Calculations with PET-MAD-S 1.6+D3(BJ) in UPET 0.3.1 provide the bulk modulus, shear modulus, Poisson's ratio and minimum optical phonon frequency of the 19 crystals that contain sulfur compiled below.

```
crystal	bulk modulus (GPa)	shear modulus (GPa)	Poisson's ratio	min. optical phonon at Γ (cm⁻¹)
Mo4Te2Se3S3 (Pm)	45	34.71	0.1906	26
Mo4TeSeS6 (Pm)	54	37.58	0.2173	29
ZrHf3Se3S5 (Pm)	35	23.08	0.2303	50
HfS2 (CdI2 type)	37	23.66	0.2341	171
PtSnS4 (P2/m)	46	29.10	0.2377	102
Hf2TiSnS8 (Cm)	37	23.17	0.2382	44
ZrSnS4 (P2/m)	35	21.67	0.2456	61
TiSnSe3S (P3m1)	39	23.42	0.2508	29
Al4Se3S (P-6m2)	32	18.50	0.2578	15
TiSnS4 (P3m1)	41	23.54	0.2579	29
HfSn3SeS7 (P3m1)	37	21.13	0.2580	15
SnS2 (CdI2 type)	40	22.77	0.2598	203
Sn3Se2S4 (P3m1)	39	21.59	0.2670	23
Sn3Se2S4 (C2/m)	37	20.06	0.2718	51
Bi4Te3S3 (Cm)	34	18.22	0.2740	31
Y4As2S3 (P-6m2)	71	35.60	0.2841	28
Mg2SeS (P-4m2)	53	18.83	0.3423	107
ZnHgSeS (R3m)	59	19.22	0.3525	29
ZnHg3SeS3 (Pm)	59	16.01	0.3746	20
```

The table reveals no consistent connection between Poisson's ratio and minimum optical phonon frequency. The mean minimum optical phonon frequency is 36 cm⁻¹ among the 11 crystals that contain selenium and 84 cm⁻¹ among the remainder.

It should be kept in mind that such calculations do not show whether every crystal listed can be made. Some have so far been described only on paper.